For 9 point defects in crystals that contain selenium, the defect formation energy and maximum gap near the Fermi level were calculated with PBE+D3(BJ) using GPAW 26.7.0. The results are given below.

```
crystal     crystal structure                                                                  defect  defect formation energy (eV)  max. gap near the Fermi level (eV)
W3MoSe6S2                  Pm                        Mo-on-W antisite (site 2 of 3), cell of 24 atoms                         −0.34                                0.77
Hf3Se5S                  P3m1                                      Se-on-S antisite, cell of 36 atoms                          0.56                                0.24
W2Mo2TeSe7                 Pm                       Te-on-Se antisite (site 6 of 7), cell of 24 atoms                          0.79                                0.68
HfSeS                    P3m1                                        H interstitial, cell of 28 atoms                          0.81                                0.53
WMoSeS3                    Cm                                            Se vacancy, cell of 35 atoms                          2.70                                0.36
WMo3Se3S5                P3m1                              Se vacancy (site 2 of 3), cell of 35 atoms                          2.77                                0.29
SiSe2                    Ibam                                            Si vacancy, cell of 35 atoms                          3.50                                1.24
WMoSe4                  P-6m2  Mo vacancy, −1.2% biaxial strain in the (0001) plane, cell of 23 atoms                          5.21                                0.28
Hf3SeS5                    Cm                     Hf vacancy (next to 5 S and 1 Se), cell of 26 atoms                          7.91                                0.96
```

The defect formation energy varies without clear dependence on the maximum gap near the Fermi level in this table. At 7.91 eV, the defect formation energy of the Hf vacancy in Hf3SeS5 is the highest in the set. That of the Mo-on-W antisite in W3MoSe6S2, −0.34 eV, is the lowest.

The defect energies refer to neutral defects and to exchange of atoms with the pure elements.